### Table of volume per atom and minimum direct gap for crystals that contain aluminium

Here 12 crystals that contain aluminium are compared by their volume per atom and minimum direct gap, each value calculated with PBE as implemented in Quantum ESPRESSO.

```
crystal              volume per atom (Å³)  minimum direct gap (eV)
AlIn2P3 (I-4m2)                    24.360                     1.13
Al2Ga3As3P2 (R3m)                  22.500                     0.92
Al2InP3 (Cmc2_1)                   22.477                     1.87
Al5As2P3 (Imm2)                    21.886                     1.50
AlGa3In2N6 (Pm)                    12.963                     0.60
Al2GaIn2N5 (R3m)                   12.957                     0.76
YScAl2Ga4N8 (I-4m2)                12.605                     2.21
HfAlN2F (P-6m2)                    11.790                     1.90
MgAlInO4 (R3m)                     11.501                     2.73
LuScAl2O6 (P4/mmm)                  9.759                     2.12
Al3InO6 (R3)                        9.740                     3.60
AlGa2N3 (P-3m1)                     9.310                     2.39
```

Next, set minimum direct gap against volume per atom. On the whole, the crystals with a larger minimum direct gap are those with a smaller volume per atom. Against the tendency, AlIn2P3 combines a larger minimum direct gap than AlGa3In2N6 (1.13 eV against 0.60 eV) with a volume per atom that is larger (24.360 Å³ against 12.963 Å³).